Results for point defects in crystals that contain yttrium: defect formation energy and gap between filled and empty levels

Using VASP 6.6.1 with r2SCAN, we computed the defect formation energy and gap between filled and empty levels of 18 point defects in crystals that contain yttrium. The table gives the values.

```
crystal,crystal structure,defect,defect formation energy (eV),gap between filled and empty levels (eV)
YClO,P4/nmm,"Y vacancy, cell of 23 atoms",14.11,0.210
La5YO9,Cm,"La vacancy (site 1 of 5), cell of 44 atoms",13.41,0.076
Y2ScAlO6,R-3,"Y vacancy, cell of 39 atoms",12.96,0.361
BaY2O4,spinel,"Ba vacancy, cell of 27 atoms",9.11,0.396
LaYO3,P3m1,"O vacancy (4-fold site), cell of 29 atoms",7.08,0.806
YScSiO5,C2,"O vacancy (site 9 of 10), cell of 31 atoms",6.20,3.011
YNiSb,half-Heusler,"Ni-on-Sb antisite, cell of 24 atoms",4.04,0.000
YAlO3,Pnma,"Al-on-Y antisite, cell of 40 atoms",3.87,5.836
YScAlN3,Cm,"N vacancy (next to 3 Al, 2 Sc and 1 Y), cell of 23 atoms",3.74,0.000
LuYTa2O8,C2,"Lu interstitial, cell of 25 atoms",3.71,0.000
YAuSn,half-Heusler,"Sn-on-Au antisite, cell of 24 atoms",3.35,0.000
YSc2InN4,P2/m,"N vacancy (next to 2 In, 3 Sc and 1 Y), cell of 31 atoms",2.99,0.000
Y3ScIn2N6,Pmmm,"N interstitial, cell of 25 atoms",1.48,0.000
YScTa2O8,P2,"O interstitial, cell of 25 atoms",1.26,4.216
Y4Bi3Sb,Pm-3m,"Bi-on-Sb antisite, cell of 32 atoms",0.49,0.000
LuYCl6,P-6,"O interstitial, cell of 25 atoms",0.45,3.879
Y4Te4SeS,Imm2,"Se-on-Te antisite (5-fold site), cell of 30 atoms",-0.50,1.023
Y3AlN4,P-43m,"F interstitial, cell of 33 atoms",-4.59,0.000
```

The gap between filled and empty levels did not follow the defect formation energy in any clear way here. For the 9 crystals that contain oxygen, the mean defect formation energy came to 7.97 eV, compared with 1.27 eV for the others.